**Volume per atom, effective hole mass and band gap across crystals that contain oxygen**

What follows is a table of 11 crystals that contain oxygen. The volume per atom, effective hole mass and band gap in it were calculated at the LDA level with CP2K 2026.2.

| crystal | volume per atom (Å³) | hole mass (mₑ) | band gap (eV) |
|---|---|---|---|
| Mg3ZnO4 (R-3m) | 9.301 | 1.2 | 3.2 |
| InBO3 (R-3c) | 10.307 | 1.5 | 2.9 |
| ScAlSb2O6 (R3m) | 12.387 | 1.5 | 2.8 |
| ZrTiPb2O6 (R3m) | 12.962 | 0.6 | 2.5 |
| PbO (Pbcm) | 18.192 | 2.2 | 1.9 |
| YAlCO (P6_3mc) | 12.807 | 0.7 | 1.3 |
| InGaZnO4 (R3m) | 11.482 | 1.0 | 1.2 |
| Ge3PbO8 (C2/m) | 10.006 | 1.5 | 0.8 |
| MgCdO2 (P4/nmm) | 11.252 | 0.7 | 0.6 |
| VGaO4 (Cmmm) | 9.620 | 1.7 | 0.4 |
| ZnSn5O6 (P4mm) | 16.585 | 1.3 | 0.4 |

ZrTiPb2O6 and YAlCO have nearly the same volume per atom (12.962 Å³ and 12.807 Å³), but their band gap differs clearly: 2.5 eV against 1.3 eV. In this table I can't see any clear relation between volume per atom and band gap.

As a rule, LDA underestimates volumes slightly, so the densities come out slightly high.